For a first look at crystals that contain barium, the table shows the band gap and volume per atom of 6 of them, as calculated with PBE in VASP 6.6.1.

```
crystal         structure  band gap (eV)  volume per atom (Å³)
BaHf2PbO6            Pmm2          3.461                  14.7
BaSr3Sc2Nb2O12       P4mm          0.757                  13.8
Ba6LiSc             P-6m2          0.000                  51.1
BaMn2O3              Cmmm          0.000                  16.0
BaSrSb               Imm2          0.000                  41.5
BaCa2PbSe          P4/mmm          0.000                  38.5
```

The largest volume per atom belongs to Ba6LiSc (51.1 Å³), and the smallest to BaSr3Sc2Nb2O12 (13.8 Å³). As a general tendency, the band gap is smaller where the volume per atom is larger. The trend is not followed by BaHf2PbO6 and BaSr3Sc2Nb2O12. The volume per atom of BaHf2PbO6 is larger (14.7 Å³, against 13.8 Å³ for BaSr3Sc2Nb2O12), while the band gap of BaHf2PbO6, at 3.461 eV, is larger than the 0.757 eV of BaSr3Sc2Nb2O12. The 3 crystals that contain oxygen have a mean volume per atom of 14.8 Å³. For the others, the mean is 43.7 Å³.